**Calculated volume per atom and density for crystals of space group Im-3m**

The table below lists the volume per atom and density of 8 crystals of space group Im-3m, calculated with SevenNet-0 in SevenNet.

| crystal | volume per atom (Å³) | density (g/cm³) |
|---|---|---|
| La4Al3FeO12 | 11.386 | 6.4 |
| Hf4Ni7Ge6 | 14.350 | 10.6 |
| Mn3FeIr12 | 13.901 | 18.9 |
| RbNa3Mg4F12 | 12.799 | 3.1 |
| Ta3In5 | 20.656 | 11.2 |
| Hf3NbAl12 | 16.779 | 5.9 |
| La3YAl4O12 | 10.874 | 6.2 |
| Cs4SnPb3F12 | 23.219 | 5.4 |

- Knowing the volume per atom of a crystal in this table tells us little about its density.
- Density follows from two quantities: the mean atomic mass and the volume per atom. Dividing the first (in u) by the second (in Å³) and multiplying by 1.6605 gives g/cm³.
- The highest density here is that of Mn3FeIr12, 18.9 g/cm³, and the lowest is found for RbNa3Mg4F12, 3.1 g/cm³.